The estimated Vickers hardness and elastic constant C12 in this table were calculated for 17 crystals that contain tin with r2SCAN. The calculations were run in the unnamed plane-wave code.

\begin{tabular}{lrrr}
\hline
crystal & structure & estimated Vickers hardness (GPa) & C12 (GPa) \\
\hline
Si2Ge3Sn & P3m1 & 7.8 & 36 \\
GeSn2C & P-4m2 & 7.0 & 41 \\
Si7SnC8 & F-43m & 26.6 & 130 \\
SiSn5 & P-3m1 & 4.3 & 28 \\
SnC7 & P-43m & 30.6 & 152 \\
GeSn5N8 & I-4 & 7.8 & 97 \\
SiSn4 & R-3m & 4.3 & 32 \\
Si7Sn & P-43m & 9.0 & 56 \\
SiSn3C4 & P-43m & 16.4 & 108 \\
Ge11Sn & P3m1 & 7.3 & 37 \\
Si7Ge8Sn & F-43m & 8.9 & 49 \\
Si13Sn & R3 & 9.7 & 49 \\
SiSn & P-6m2 & 6.3 & 37 \\
Ge3Sn5 & P-43m & 4.8 & 35 \\
SiGe4Sn3 & P-43m & 6.2 & 40 \\
Ge7Sn & P-43m & 7.2 & 42 \\
Si2GeSn & P31m & 7.6 & 41 \\
\hline
\end{tabular}

The elastic constant C12 and the estimated Vickers hardness tend to rise together: a higher elastic constant C12 usually comes with a higher estimated Vickers hardness. For GeSn2C (elastic constant C12 41 GPa, estimated Vickers hardness 7.0 GPa) and Si2Ge3Sn (elastic constant C12 36 GPa, estimated Vickers hardness 7.8 GPa), the tendency fails: the higher elastic constant C12 belongs to GeSn2C, yet its estimated Vickers hardness is lower.